### Calculated values of volume per atom and density for crystals that contain phosphorus

For 9 crystals that contain phosphorus, the volume per atom and density were calculated with PBE using the unnamed plane-wave code. The results are given in the table below. The values of mean atomic mass were taken from the formulas and were not part of the computed results.

\begin{tabular}{lrrr}
\hline
crystal & volume per atom (Å³) & density (g/cm³) & mean atomic mass (u) \\
\hline
Sb3P (Cu3Au type) & 24.46 & 6.7 & 99.06 \\
In2BiP (P3m1) & 32.86 & 5.9 & 117.40 \\
Ga3P (P4/mmm) & 17.74 & 5.6 & 60.04 \\
InP (P6\_3/mmc) & 21.66 & 5.6 & 72.90 \\
As3P2 (R-3c) & 20.39 & 4.7 & 57.34 \\
CsP2 (fluorite) & 34.67 & 3.1 & 64.95 \\
B2P3 (P3m1) & 12.58 & 3.0 & 22.91 \\
Al4BSbP2 (Pmn2\_1) & 20.87 & 3.0 & 37.81 \\
Al3BP4 (C2/m) & 18.83 & 2.4 & 26.96 \\
\hline
\end{tabular}

The volume per atom was largest for CsP2 (34.67 Å³) and smallest for B2P3 (12.58 Å³). Crystals with a larger volume per atom generally had a higher mean atomic mass, although the trend was not strict. Compared with Sb3P, CsP2 had a larger volume per atom (34.67 Å³ against 24.46 Å³) but a lower mean atomic mass (64.95 u against 99.06 u), contrary to the trend. Grouping the crystals showed that the 3 that contain boron had an average volume per atom of 17.43 Å³, while the remaining ones had an average of 25.30 Å³.

Volumes from PBE tend to be slightly larger than measured ones, which makes the densities slightly too low.